Crystals of space group C2/m that contain arsenic: mean nearest-neighbour distance and density

The table lists mean nearest-neighbour distance and density for 16 crystals of space group C2/m that contain arsenic. All values were calculated with PET-OMAD-S in UPET 0.3.1. Not all of these crystals are known to be makeable. The calculations do not settle this. Some exist only on paper.

\begin{tabular}{lrr}
\hline
crystal & mean nearest-neighbour distance (Å) & density (g/cm³) \\
\hline
Sb2AsS2 & 2.484 & 5.43 \\
Sr3Zn6Sb2As4 & 2.655 & 5.70 \\
Al7GaAs8 & 2.618 & 4.90 \\
CaAsP2 & 2.416 & 3.62 \\
Li4NiPdAs4 & 2.523 & 4.79 \\
BaMg2BiAs & 2.891 & 5.24 \\
CaAs3 & 2.590 & 4.94 \\
Ca6AsP2I3 & 2.950 & 3.62 \\
Mg6SbAsP2 & 2.606 & 2.88 \\
LiAsSe2 & 2.485 & 4.81 \\
WAs2 & 2.535 & 11.03 \\
Ta5Sb2As2 & 2.676 & 12.52 \\
TaAsP & 2.534 & 9.51 \\
MoAs2 & 2.529 & 8.23 \\
NbAs2 & 2.602 & 7.56 \\
BaNi2As2 & 2.533 & 6.92 \\
\hline
\end{tabular}

For density, Ta5Sb2As2 leads with 12.52 g/cm³. Mg6SbAsP2 comes last with 2.88 g/cm³. In this set, the density does not follow the mean nearest-neighbour distance in any clear way.